The table lists the bulk modulus, Debye temperature and elastic constant C33 of 10 crystals of space group R-3m, as calculated with PBEsol in the unnamed code.

| crystal | bulk modulus (GPa) | elastic Debye temperature (K) | C33 (GPa) |
|---|---|---|---|
| Cs4PdPt | 12 | 93 | 17.18 |
| RePbF6 | 64 | 164 | 131.97 |
| Ca3La3Pb2 | 36 | 206 | 71.69 |
| La2Ag17 | 100 | 214 | 158.68 |
| AlAg | 104 | 261 | 206.40 |
| Cu5Pt3 | 213 | 317 | 339.97 |
| CsCrS2 | 60 | 327 | 114.22 |
| MgGa3Ni4 | 150 | 377 | 256.66 |
| AlGaAu2O4 | 183 | 381 | 480.80 |
| SiGe5N8 | 244 | 830 | 561.50 |

- Where the elastic constant C33 is higher, the bulk modulus is mostly higher too.
- This tendency is not followed by AlGaAu2O4 and Cu5Pt3. Although AlGaAu2O4 has the higher elastic constant C33 (480.80 GPa, compared with 339.97 GPa for Cu5Pt3), its bulk modulus of 183 GPa is lower than the 213 GPa of Cu5Pt3.
- The bulk modulus ranges from 12 GPa for Cs4PdPt to 244 GPa for SiGe5N8.